Calculated volume per atom and net spin moment per atom for crystals that contain tin

This entry records volume per atom and net spin moment per atom for 15 crystals that contain tin. None of the values are measured: each comes from a PBE calculation in VASP. PBE usually gives volumes slightly larger than measured, and so densities slightly too low.

| crystal | structure | volume per atom (Å³) | net moment per atom (μB) |
|---|---|---|---|
| Sr3Co2Au6Sn3 | C2/m | 23.43 | 0.183 |
| Fe2SiSn2 | Cmce | 16.27 | 0.686 |
| CoCu2SnS4 | I-42m | 19.73 | 0.356 |
| LuCo6Sn6 | P6/mmm | 16.42 | 0.001 |
| K2Fe5Sn3 | I4/mmm | 22.30 | 1.133 |
| CdCuSn2O6 | R3 | 12.64 | 0.100 |
| Sc6Fe2Sn | Immm | 20.51 | 0.034 |
| Ti18Fe5Sn4 | Pm | 16.76 | 0.000 |
| La2In6FeSn2 | P4/mmm | 25.71 | 0.000 |
| Nb2V2Fe2Sn5 | Ibam | 18.07 | 0.660 |
| Rb4Ni6AuSn2 | R-3m | 25.42 | 0.249 |
| Mn3SnC | P-4m2 | 12.14 | 0.000 |
| ScMn6GaSn5 | P-6m2 | 17.03 | 1.033 |
| LaFe4Sn2 | P4_2/mnm | 18.66 | 1.256 |
| NiPt5Sn5 | P2_1/m | 19.91 | 0.000 |

No obvious pattern links the net spin moment per atom of these crystals to their volume per atom.